## Crystals that contain indium: transverse speed of sound and volume per atom

Calculations with PET-OMat-S in UPET give the transverse speed of sound and volume per atom shown here. The set holds 19 crystals that contain indium. One column is different. The mean atomic mass comes from the formula, not from the calculations. Not all of these crystals may be possible to make. The calculations do not settle this, and some exist only on paper.

```
crystal          structure  transverse speed of sound (km/s)  volume per atom (Å³)  mean atomic mass (u)
YScIn2N4                C2                             3.758                13.134                    52
YSc2InN4              Cmmm                             4.351                12.738                    44
Al3GaIn2Sb2As4          Cm                             2.549                27.558                    77
GaIn4Sb2As3             Cm                             2.107                30.956                   100
YIn5N6                C2/m                             3.363                13.354                    62
In8CdHgSb8Se2           Cm                             1.724                35.479                   118
InCuAgPt              Pmmm                             1.691                16.530                   120
Sc3Al3GaIn4BN12         P3                             3.698                12.873                    38
In4SbAs2P             Cmmm                             1.732                24.356                    95
InFe2Pb               Imm2                             1.927                18.908                   108
Ga2In2Sb3As           Pmm2                             2.059                31.505                   101
AlInTlAs3               Cm                             2.164                28.104                    95
LaIn2Ni               Cmmm                             1.896                24.061                   107
In4SbAsP2             Amm2                             2.255                29.660                    90
In5Fe6Pb              Immm                             2.056                18.494                    93
La6In2CN             Fm-3m                             2.499                28.044                   109
GaInSb2               C222                             1.541                26.260                   107
Sc5In3N8              Pmm2                             4.368                12.090                    43
ScInS2            P6_3/mmc                             2.526                22.799                    56
```

The highest transverse speed of sound belongs to Sc5In3N8 (4.368 km/s). The lowest transverse speed of sound belongs to GaInSb2 (1.541 km/s). There is a tendency here. Crystals with a higher transverse speed of sound mostly show a lower mean atomic mass.

Take La6In2CN and In4SbAs2P. La6In2CN has the higher transverse speed of sound, 2.499 km/s against 1.732 km/s. But its mean atomic mass is higher, 109 u against 95 u. Of the crystals listed, 6 contain nitrogen. On average their transverse speed of sound is 3.673 km/s, against 2.017 km/s for the rest.